# Crystals that contain cobalt: mean nearest-neighbour distances

For 20 crystals that contain cobalt, mean nearest-neighbour distances were calculated with r2SCAN using VASP. The results are tabulated below. Unlike the other columns, the mean atomic mass comes from the formula alone.

```
crystal	mean atomic mass (u)	mean nearest-neighbour distance (Å)
CoPt4 (I4/m)	167.85	2.7201
CoIr (R-3m)	125.58	2.5973
TiCoPtRu (Pmmm)	100.74	2.6261
CoPd3Te2Se2 (P3m1)	98.92	2.6405
CoPtSiGe (Pm)	88.68	2.3618
CoAg (WC type)	83.40	2.6831
CoRu (R-3m)	80.00	2.5852
Nb7Co6 (R-3m)	77.23	2.5435
Al2FeCo4W (R-3m)	66.17	2.4677
MnCo3 (Cu3Au type)	57.93	2.5521
Al3CoRu2 (P-3m1)	57.00	2.5140
MnAlCo2 (P4/mmm)	49.95	2.4426
Al8Co2NiPt (P422)	48.96	2.4400
CoPdSi4 (R-3m)	46.28	2.3247
CoMoSi4 (R-3m)	44.54	2.3286
Co3S4 (Fd-3m)	43.58	2.1569
CoNi2PdSi8 (Pmm2)	42.28	2.3237
CoNi3Si8 (P4/mmm)	38.31	2.3014
CoNi4Si10 (Immm)	38.30	2.3011
Co2MoB4 (Immm)	36.72	1.9270
```

The mean nearest-neighbour distance is largest for CoPt4, at 2.7201 Å, and smallest for Co2MoB4, at 1.9270 Å. In most cases, the mean atomic mass increases as the mean nearest-neighbour distance does. One exception is MnCo3 compared with CoPtSiGe: its mean nearest-neighbour distance is larger (2.5521 Å against 2.3618 Å), but its mean atomic mass is lower (57.93 u against 88.68 u).